Survey of elastic constant C33, volume per atom, Debye temperature and maximum zone-centre phonon frequency without LO shift across crystals of space group I4/mmm

Listed below are 11 crystals of space group I4/mmm together with their elastic constant C33, volume per atom, Debye temperature and maximum zone-centre phonon frequency without LO shift, each obtained from a PET-MAD-S 1.6 calculation in UPET.

\begin{tabular}{lrrrr}
\hline
crystal & C33 (GPa) & volume per atom (Å³) & elastic Debye temperature (K) & max. phonon at Γ, no LO shift (cm⁻¹) \\
\hline
Mg5Te4S & 66 & 24.82 & 295 & 346.4 \\
InCuSn & 114 & 21.05 & 188 & 149.4 \\
Na2MgF4 & 116 & 12.40 & 505 & 597.6 \\
HfAgGe & 199 & 17.94 & 286 & 217.6 \\
LaAl8Cu4 & 154 & 15.46 & 444 & 332.0 \\
Zr2TaC2N & 562 & 12.17 & 581 & 561.2 \\
Hf4TaN5 & 486 & 11.44 & 413 & 563.6 \\
Li3AuI4 & 27 & 27.49 & 164 & 203.4 \\
YSc2N3 & 357 & 12.54 & 764 & 584.7 \\
Nb2VCN2 & 425 & 10.46 & 585 & 787.1 \\
Sr2ZnH6 & 56 & 11.81 & 381 & 1432.4 \\
\hline
\end{tabular}

There is a general tendency for the Debye temperature to be higher where the elastic constant C33 is higher, although the pattern is not strict. One departure from the trend involves InCuSn and Sr2ZnH6. The elastic constant C33 is 114 GPa for InCuSn and 56 GPa for Sr2ZnH6, whereas the Debye temperature is 188 K and 381 K respectively, so the Debye temperature of InCuSn is lower despite its higher elastic constant C33.

Another exception is found in HfAgGe and Na2MgF4. Although HfAgGe has the higher elastic constant C33, at 199 GPa compared with 116 GPa, its Debye temperature is lower, being 286 K against 505 K for Na2MgF4. If the table is divided according to whether the crystals contain nitrogen, the 4 that do have a mean elastic constant C33 of 458 GPa and the rest 105 GPa.